Formation energy, volume per atom and density calculated for crystals of space group R32 that contain antimony

Calculations with PBE, run in VASP, gave the formation energy, volume per atom and density of 7 crystals of space group R32 that contain antimony, which are listed in the table. The mean atomic mass in the table was not a result of the calculations but followed from the formula of each crystal.

| crystal | formation energy (eV/atom) | mean atomic mass (u) | volume per atom (Å³) | density (g/cm³) |
|---|---|---|---|---|
| LaAl2SbO6 | -2.6325 | 41 | 10.967 | 6.217 |
| LaFe2SbO6 | -1.7178 | 47 | 11.599 | 6.705 |
| Sr2Au3Sb3O8 | -1.0624 | 79 | 15.759 | 8.294 |
| Ta3Nb3Sb2 | -0.1909 | 133 | 18.558 | 11.913 |
| Au5Sb | 0.0300 | 184 | 19.213 | 15.940 |
| Zn5Sb | 0.0930 | 75 | 19.821 | 6.264 |
| K3Zn2HgSb3 | -0.3795 | 90 | 34.162 | 4.396 |

In this set, the volume per atom was largest for K3Zn2HgSb3, with 34.162 Å³, and smallest for LaAl2SbO6, with 10.967 Å³. Crystals with a higher formation energy mostly had a larger volume per atom as well. Au5Sb did not follow this tendency. Its formation energy was higher than that of K3Zn2HgSb3 (0.0300 eV/atom against -0.3795 eV/atom), yet its volume per atom was smaller, at 19.213 Å³ against 34.162 Å³. The 3 crystals that contain oxygen had a mean volume per atom of 12.775 Å³, against 22.939 Å³ for the remaining crystals.